Minimum direct gaps in crystals of space group P-3m1

The minimum direct gaps shown here were calculated for 11 crystals of space group P-3m1 with GPAW at the PBE level. The crystal structures had been relaxed with PBEsol before these calculations. Unlike the other values, the mean atomic mass comes directly from the formula.

| crystal | minimum direct gap (eV) | mean atomic mass (u) |
|---|---|---|
| HfSn2O6 | 2.256 | 56.88 |
| Mg2ZnO3 | 3.136 | 27.00 |
| Si2Ge | 1.214 | 42.93 |
| Cs2PtC2 | 1.266 | 96.98 |
| ScGa3O6 | 2.425 | 35.01 |
| K2AuCl3 | 1.434 | 63.59 |
| BaCd2As2 | 0.327 | 102.40 |
| K2TiF6 | 5.041 | 26.67 |
| Sc2O3 | 3.928 | 27.58 |
| LaIn2SbO6 | 2.374 | 58.63 |
| CsAlMo2O8 | 3.643 | 39.98 |

K2TiF6 and BaCd2As2 mark the two ends of the range in minimum direct gap, with 5.041 eV and 0.327 eV. For most crystals, the larger the minimum direct gap, the lower the mean atomic mass. Compare K2AuCl3 and Si2Ge. With 1.434 eV, the minimum direct gap of K2AuCl3 is larger than the 1.214 eV of Si2Ge, yet its mean atomic mass, 63.59 u, is higher than 42.93 u.